The table below lists 13 point defects in crystals that contain oxygen with their defect formation energy and maximum gap near the Fermi level, all calculated with r2SCAN+D3(BJ) in GPAW.

\begin{tabular}{lrrrr}
\hline
crystal & crystal structure & defect & defect formation energy (eV) & max. gap near the Fermi level (eV) \\
\hline
MgSn3O4 & Pmm2 & Mg-on-Sn antisite (site 2 of 2), cell of 32 atoms & -2.10 & 0.976 \\
AgNO2 & Imm2 & Ag vacancy, cell of 31 atoms & 0.95 & 1.346 \\
AgCNO & Cmcm & Ag interstitial, cell of 33 atoms & 2.10 & 1.810 \\
Hg2SO4 & P2/c & Hg vacancy, cell of 27 atoms & 2.39 & 2.086 \\
ZnCdH4O4 & P2/m & H vacancy (site 2 of 2), cell of 29 atoms & 2.66 & 2.322 \\
As3H5O10 & P-1 & O vacancy (site 2 of 5), cell of 35 atoms & 2.74 & 4.390 \\
Al2CdSnO6 & P-3m1 & O vacancy (next to 1 Al), cell of 29 atoms & 3.01 & 0.737 \\
Bi2SeO5 & Aem2 & Xe interstitial, cell of 33 atoms & 3.68 & 3.065 \\
HgO & P3\_121 & Hg interstitial, cell of 25 atoms & 3.80 & 0.275 \\
BiClO & P4/nmm & Cl vacancy, cell of 23 atoms & 3.84 & 2.555 \\
BiC2O3 & C2/m & O vacancy (1-fold site), cell of 35 atoms & 3.92 & 1.852 \\
SbOF & Pnma & O vacancy, cell of 23 atoms & 4.24 & 1.889 \\
CdH2O2 & P-3m1 & Cd vacancy, cell of 29 atoms & 6.23 & 2.260 \\
\hline
\end{tabular}

For this set, knowing the defect formation energy tells you little about the maximum gap near the Fermi level. Only neutral defects are considered, with the pure elements as the source and sink of atoms.